### Calculated values: Poisson's ratio and elastic constant C12 of crystals with the half-Heusler structure that contain gold

All values below are calculated results, not measurements: Poisson's ratio and elastic constant C12 of 15 crystals with the half-Heusler structure that contain gold, obtained with PET-OMAD-S using UPET 0.3.1.

```
crystal	Poisson's ratio	C12 (GPa)
CaAuBi	0.2784	38.58
CaAuSb	0.2808	43.86
MgAuSn	0.3127	55.63
YAuPb	0.3054	57.20
CaAuAs	0.3917	57.20
MgAuSb	0.3539	59.99
InAuBi	0.4819	63.54
LuAuSn	0.3154	66.91
ScAuSn	0.2997	73.80
ScAuGe	0.3402	94.16
HfInAu	0.3039	95.21
TiInAu	0.3112	95.38
ZrAlAu	0.3051	97.71
TiAlAu	0.2911	101.19
ScAuSi	0.3387	103.45
```

I see no consistent connection between elastic constant C12 and Poisson's ratio in these data. The highest Poisson's ratio in the table belongs to InAuBi (0.4819), the lowest to CaAuBi (0.2784).